# Films that contain oxygen compared by band gap and surface energy

Using GPAW 26.7.0 with PBE, we obtained the band gap and surface energy of 9 films that contain oxygen, listed in the table below.

```
crystal,crystal structure,film,band gap (eV),surface energy (J/m²)
KClO3(100),Pnma,20.7 Å,5.34,0.074
ZrO2(100),I4_1/amd,4.0 Å,4.01,0.749
MgTaNbO6(100),P4_2nm,9.5 Å,2.88,0.865
Sr2HfSnO6(100),I4/m,8.7 Å,2.46,1.143
ScInO3(11-20),R3c,10.9 Å,1.94,1.356
Mg3ZnO4(010),C2/m,6.0 Å,1.50,1.844
SnPbO2(110),Imma,7.9 Å,1.41,0.473
GeO2(010),Pbcn,8.1 Å,1.28,1.276
CuBiTeO(100),P4/nmm,4.1 Å,0.00,0.238
```

Mg3ZnO4(010) reaches the highest surface energy in the table (1.844 J/m²), while KClO3(100) has the lowest (0.074 J/m²). We find no clear link between the band gap and the surface energy for this set of crystals.